### Results for films that contain cobalt: work function and maximum atomic spin moment

Listed in the table are the work function and maximum atomic spin moment of 11 films that contain cobalt, computed with PBEsol using the unnamed code.

```
crystal,crystal structure,film,work function (eV),max. spin moment of an atom (μB)
Fe3Co4Ni6Pt2(100),–,"11 Å, Pt at the surface",5.349,2.7
CoNiRu2(110),Pmmm,8.4 Å,5.238,1.2
Fe2Co(010),–,"8 Å, Fe at the surface",5.011,2.7
FeCo(001),Imma,7.9 Å,4.998,2.8
AlCoAgIr(110),–,"8 Å, Ag at the surface",4.909,1.5
FeCo2Ni2(100),–,"11 Å, Co at the surface",4.739,2.6
Fe2Co4Ni(100),–,"10 Å, Co at the surface",4.594,2.6
AlCo3Cu5(100),–,"8 Å, Co at the surface",4.569,1.7
CoAg(11-20),WC type,9.3 Å,4.330,1.8
FeCo3Ni3Pd2(11-20),–,"8 Å, Fe at the surface",4.294,3.1
CaCo2P2(100),I4/mmm,5.7 Å,4.058,0.0
```

We looked for a connection between work function and maximum atomic spin moment in these data but found none that is clear.